Point defects in crystals that contain sulfur, calculated distance to the site's neighbours and maximum gap near the Fermi level

Listed below are 13 point defects in crystals that contain sulfur with their distance to the site's neighbours and maximum gap near the Fermi level, as computed with PBEsol in GPAW 26.7.0.

\begin{tabular}{lrrrr}
\hline
crystal & crystal structure & defect & mean distance to neighbours (Å) & max. gap near the Fermi level (eV) \\
\hline
Sc2Ge2S5 & – & 20\% As, sheet & 2.6389 & 0.226 \\
Sn3Se2S4 & – & 16.7\% P, sheet & 2.6091 & 0.635 \\
LaCuSO & P4/nmm & Cl-doped, cell of 32 atoms & 3.1828 & 1.289 \\
WMoS4 & – & 25\% Bi, sheet & 2.6845 & 0.520 \\
MoTeS & – & 25\% P, sheet & 2.3849 & 0.535 \\
FeS2 & Pa-3 & 6.25\% P & 2.2252 & 0.248 \\
Zn6SeS5 & P3m1 & 6.67\% As & 2.3793 & 1.505 \\
Li5PS4Cl2 & Amm2 & 25\% Bi & 2.5709 & 0.871 \\
TiSeS & – & Sb-doped, sheet, cell of 36 atoms & 2.8192 & 0.304 \\
WSeS & – & 25\% As, sheet & 2.5634 & 1.475 \\
HfS2 & – & I-doped, sheet, cell of 36 atoms & 2.9913 & 1.080 \\
Tl3AsS3 & R3m & Sn-doped, +1.6\% biaxial strain in the (0001) plane, cell of 28 atoms & 2.4568 & 0.519 \\
Ga4Te2SeS & – & 12.5\% Ge, sheet & 2.5868 & 0.765 \\
\hline
\end{tabular}

Cl-doped LaCuSO has the largest distance to the site's neighbours in the table, 3.1828 Å. The smallest value, 2.2252 Å, belongs to FeS2 with 6.25% P. The values show no systematic dependence of the maximum gap near the Fermi level on the distance to the site's neighbours. The distance to the site's neighbours of Li5PS4Cl2 with 25% Bi (2.5709 Å) is close to that of WSeS with 25% As (2.5634 Å). Their maximum gap near the Fermi level, however, differs clearly, at 0.871 eV and 1.475 eV.